**Summary of distance to the site's neighbours and change in volume per atom for point defects in crystals that contain scandium**

For 9 point defects in crystals that contain scandium we calculated the distance to the site's neighbours and change in volume per atom with PBEsol, running VASP, and the results are summarised below.

| crystal | crystal structure | defect | mean distance to neighbours (Å) | change in volume (%) |
|---|---|---|---|---|
| Sc3AlN4 | R-3m | 6.25% S | 2.373 | 3.07 |
| Sc2InN3 | C2/m | 16.7% Pb | 2.392 | 1.43 |
| Sc4Al3N7 | Immm | 7.14% C | 2.130 | 1.06 |
| ScAl2N3 | Cm | 5.56% C | 2.031 | 0.81 |
| Sc2Al3GaN6 | Amm2 | 4.17% C | 2.118 | 0.56 |
| Sc4AlN5 | R-3m | 8.33% Zr | 2.213 | 0.33 |
| ScN | rock salt | Sb-doped, cell of 32 atoms | 2.195 | 0.18 |
| YScIn2N4 | R3m | 6.25% O | 2.353 | -0.08 |
| BaScGeH | P-6m2 | Sr-doped, cell of 32 atoms | 2.620 | -0.90 |

Sr-doped BaScGeH has the largest distance to the site's neighbours in the table (2.620 Å), and ScAl2N3 with 5.56% C the smallest distance to the site's neighbours (2.031 Å). In this table there is no clear relation between change in volume per atom and distance to the site's neighbours.